Crystals that contain silver, with computed shear modulus and formation energy

For 14 crystals that contain silver, the shear modulus and formation energy were calculated with PET-OMat-S, using UPET, and the results are collected in the following table. The mean atomic mass is not a result of the calculations but follows directly from the chemical formula.

```
crystal	shear modulus (GPa)	formation energy (eV/atom)	mean atomic mass (u)
VMnAg5 (Cm)	32	0.238	92
CuAg2Sn (P2_1/m)	19	0.022	99
HfTiAg3 (P4mm)	37	-0.027	110
Ag2Au2Pt (P2/c)	31	-0.049	161
Ta4Co7Ag (C2/m)	98	-0.052	104
AgPt (R-3m)	56	-0.060	151
CdAg2SiTe4 (Ama2)	8	-0.102	108
AgPdSn8 (C222)	12	-0.111	116
Sc2Nb2AgAu (Cm)	34	-0.121	97
LiZn3Ag4 (Im-3m)	21	-0.133	79
TiAlAg (P6_3/mmc)	54	-0.184	61
AlCuAgPt (Pmmm)	41	-0.366	98
Sr2AgPtAs2 (P-6m2)	27	-0.884	105
Na3Li4AgSe4 (P-43m)	11	-0.996	43
```

The shear modulus ranges from 8 GPa for CdAg2SiTe4 to 98 GPa for Ta4Co7Ag. The shear modulus and the formation energy appear to vary independently of each other in this set.